The distance to the site's neighbours and change in volume per atom shown here for 17 aluminium-doped crystals that contain carbon come from PBEsol calculations run in VASP 6.6.1.

```
crystal     crystal structure                      defect  mean distance to neighbours (Å)  change in volume (%)
SiPbC2                  P-4m2  Al-doped, cell of 32 atoms                             2.04                  -2.5
Si3SnC4                  P3m1  Al-doped, cell of 32 atoms                             1.98                  -2.3
GeCS4                     I-4  Al-doped, cell of 30 atoms                             2.28                  -0.9
Si4Ge2SnC3                R3m  Al-doped, cell of 30 atoms                             1.96                  -0.1
Si4GeC5                  P3m1  Al-doped, cell of 40 atoms                             1.97                   0.0
Si5Ge2SnC4               P3m1  Al-doped, cell of 36 atoms                             2.11                   0.3
Si4SnC5                  P3m1  Al-doped, cell of 40 atoms                             2.00                   0.5
TaSi3Ge2C2                 Cm  Al-doped, cell of 24 atoms                             1.94                   0.9
Si2GeSnC2                P3m1  Al-doped, cell of 24 atoms                             2.13                   1.0
SiC                        Cm  Al-doped, cell of 24 atoms                             1.95                   1.0
WSiC2                    P3m1  Al-doped, cell of 32 atoms                             1.98                   1.2
Si3Ge3C2                 P3m1  Al-doped, cell of 32 atoms                             2.10                   1.2
Si5SnC6                    Pm  Al-doped, cell of 24 atoms                             2.00                   1.2
Si5Ge2C3                   Cm  Al-doped, cell of 30 atoms                             2.07                   1.4
CoCuBC                   Amm2  Al-doped, cell of 32 atoms                             2.24                   1.6
BC2N                     Pmm2  Al-doped, cell of 32 atoms                             1.79                   4.8
SiCO4                    P2_1  Al-doped, cell of 24 atoms                             1.75                  15.9
```

Knowing the change in volume per atom of a crystal here doesn't tell you much about its distance to the site's neighbours.